Computed longitudinal speed of sound, Young's modulus, volume per atom and Debye temperature for a set of crystals that contain cadmium

The table lists the longitudinal speed of sound, Young's modulus, volume per atom and Debye temperature of 7 crystals that contain cadmium, calculated with PBE in VASP.

<table>
<tr><th>crystal</th><th>structure</th><th>longitudinal speed of sound (km/s)</th><th>Young's modulus (GPa)</th><th>volume per atom (Å³)</th><th>elastic Debye temperature (K)</th></tr>
<tr><td>CdHg3Te2Se2</td><td>Cmm2</td><td>2.82</td><td>35</td><td>33.6</td><td>141</td></tr>
<tr><td>Li2LaCd</td><td>Heusler</td><td>3.04</td><td>24</td><td>23.4</td><td>159</td></tr>
<tr><td>CdHg3SeS3</td><td>Amm2</td><td>3.22</td><td>42</td><td>27.7</td><td>168</td></tr>
<tr><td>CdHgSeS</td><td>P3m1</td><td>3.27</td><td>40</td><td>28.4</td><td>169</td></tr>
<tr><td>MgZnCdHgSe4</td><td>Pm</td><td>3.59</td><td>46</td><td>27.6</td><td>197</td></tr>
<tr><td>ZnCd3O4</td><td>P-43m</td><td>4.58</td><td>61</td><td>15.8</td><td>252</td></tr>
<tr><td>Cd2SnO4</td><td>spinel</td><td>5.08</td><td>97</td><td>14.5</td><td>317</td></tr>
</table>

The volume per atom tended to be smaller where the longitudinal speed of sound was higher, with some exceptions. The trend was broken by CdHgSeS and Li2LaCd: although the longitudinal speed of sound was higher for CdHgSeS (3.27 km/s) than for Li2LaCd (3.04 km/s), the volume per atom of CdHgSeS was larger, at 28.4 Å³ against 23.4 Å³.

The 4 crystals that contain selenium had a mean volume per atom of 29.3 Å³, compared with 17.9 Å³ for the remainder. Among these crystals, the volume per atom reached its maximum of 33.6 Å³ for CdHg3Te2Se2 and its minimum of 14.5 Å³ for Cd2SnO4.